The volume per atom, formation energy and density shown here for 8 crystals that contain silicon were obtained by calculation, with LDA as the method and CP2K as the program. The mean atomic mass is not a calculated result. It follows directly from the formula.

```
crystal	structure	mean atomic mass (u)	volume per atom (Å³)	formation energy (eV/atom)	density (g/cm³)
Si9Sn7	R3m	67.73	25.00	0.15	4.499
Mg8Si3Pb	Pm-3m	40.49	22.06	-0.09	3.048
Si3Ge	Fmm2	39.22	21.20	0.13	3.072
Si3C	P2_1/m	24.07	14.72	0.67	2.714
Si3Bi4O12	I-43d	58.53	13.92	-2.16	6.983
Mg3Ni4Si3	Pm	39.19	13.70	-0.35	4.751
Ti5NiSi2B	Amm2	40.56	13.09	-0.68	5.144
CoNi3Si8	P4/mmm	38.31	12.46	-0.45	5.105
```

The volume per atom spans from 12.46 Å³ for CoNi3Si8 up to 25.00 Å³ for Si9Sn7. As a rule, though not a strict one, the crystals with a higher formation energy are also those with a larger volume per atom. Si3C does not fit this tendency: its formation energy is higher than that of Mg8Si3Pb (0.67 eV/atom against -0.09 eV/atom), yet its volume per atom is smaller (14.72 Å³ against 22.06 Å³).